The numbers in this table are calculated, not measured: volume per atom, band gap on the k-point mesh and maximum atomic spin moment for 10 crystals of space group P2_1/m that contain oxygen, from PBE+U runs in VASP. A gap below 0.1 eV counts as zero. Mean atomic mass comes straight from the formula, not from the calculations.

\begin{tabular}{lrrrr}
\hline
crystal & volume per atom (Å³) & mean atomic mass (u) & gap on the k-point mesh (eV) & max. spin moment of an atom (μB) \\
\hline
Cs2VTlO4 & 24.2 & 73.14 & 3.4 & 0.0 \\
Na2Ti2VO7 & 12.4 & 25.39 & 1.8 & 1.0 \\
VMnO3F2 & 13.9 & 27.41 & 1.7 & 3.8 \\
CrTlO2F2 & 16.6 & 54.40 & 1.2 & 1.3 \\
V3AgO8 & 13.2 & 32.39 & 1.2 & 0.0 \\
V3PbO7 & 12.4 & 42.91 & 1.0 & 1.1 \\
SrV2MnO8 & 14.4 & 31.04 & 0.9 & 3.0 \\
Li2Ti2MnO7 & 10.9 & 23.05 & 0.9 & 3.0 \\
Fe2OsReO8 & 11.0 & 51.34 & 0.0 & 4.2 \\
Cr3SnO7 & 11.5 & 35.15 & 0.0 & 2.8 \\
\hline
\end{tabular}

There is a general tendency for a larger band gap on the k-point mesh to come with a larger volume per atom. Na2Ti2VO7 and SrV2MnO8 don't fit this. The band gap on the k-point mesh of Na2Ti2VO7 is larger (1.8 eV vs. 0.9 eV), but its volume per atom of 12.4 Å³ is smaller than the 14.4 Å³ of SrV2MnO8. Likewise for Li2Ti2MnO7 and Cr3SnO7: with 0.9 eV against 0.0 eV, Li2Ti2MnO7 has the larger band gap on the k-point mesh, yet Li2Ti2MnO7 is the one whose volume per atom is smaller (10.9 Å³ vs. 11.5 Å³). Splitting the table: the 6 crystals that contain vanadium average 1.7 eV in band gap on the k-point mesh, the rest 0.5 eV.